# Table of volume per atom, net spin moment per atom, formation energy and density for crystals that contain europium

The following table gives calculated values of volume per atom, net spin moment per atom, formation energy and density for 9 crystals that contain europium. All calculations used PBEsol and were run in the unnamed plane-wave code.

| crystal | volume per atom (Å³) | net moment per atom (μB) | formation energy (eV/atom) | density (g/cm³) |
|---|---|---|---|---|
| KEuHfCrO6 (F-43m) | 11.97 | 0.80 | −2.6460 | 7.18 |
| KEuHfNbO6 (P4_2/mmc) | 13.23 | 0.69 | −2.9805 | 7.01 |
| EuO (rock salt) | 15.32 | 3.45 | −2.9421 | 9.10 |
| Eu3In2O5F2 (I4/mmm) | 15.35 | 1.73 | −2.4739 | 7.24 |
| EuMnCoAs2 (I-4m2) | 16.26 | 1.37 | −0.6884 | 8.49 |
| KEuZn5Pd5 (Cmm2) | 17.61 | 0.58 | −0.4404 | 8.25 |
| EuZn2AlPt (Imm2) | 18.75 | 1.37 | −0.5970 | 8.94 |
| Eu2Al5GaPt2 (Amm2) | 19.41 | 1.37 | −0.7852 | 7.69 |
| Eu6ZnIn (P-6m2) | 30.05 | 5.54 | −0.1868 | 7.54 |

Crystals with a higher formation energy tend to have a larger volume per atom as well. An exception: KEuZn5Pd5 has a higher formation energy than Eu2Al5GaPt2 (−0.4404 eV/atom and −0.7852 eV/atom), but the volume per atom of KEuZn5Pd5, 17.61 Å³, is smaller than that of Eu2Al5GaPt2, 19.41 Å³. The highest formation energy in the table belongs to Eu6ZnIn, with −0.1868 eV/atom. The lowest belongs to KEuHfNbO6, with −2.9805 eV/atom.